# Calculated work function and surface energy for films with (001) faces

For each of 8 films with (001) faces, the work function and surface energy were calculated with PBE in GPAW and entered in the table below.

\begin{tabular}{lrrrr}
\hline
crystal & crystal structure & film & work function (eV) & surface energy (J/m²) \\
\hline
Cu(001) & fcc & 7.2 Å & 4.53 & 1.4 \\
NbW(001) & P2\_1/m & 21.2 Å & 3.70 & 2.8 \\
Pd(001) & fcc & 3.9 Å & 5.06 & 1.5 \\
NiGe(001) & Pnma & 11.7 Å & 4.40 & 1.4 \\
PdSn4(001) & Ccce & 9.8 Å & 4.28 & 0.6 \\
Al3Ag(001) & C2/m & 9.9 Å & 4.10 & 0.7 \\
RhSi(001) & P2\_13 & 9.4 Å & 4.52 & 1.3 \\
PdAs2(001) & Pa-3 & 9.1 Å & 4.88 & 0.7 \\
\hline
\end{tabular}

Of the crystals in the table, Pd(001) has the largest work function, at 5.06 eV, and NbW(001) the smallest, at 3.70 eV. The work function and the surface energy show no evident connection here.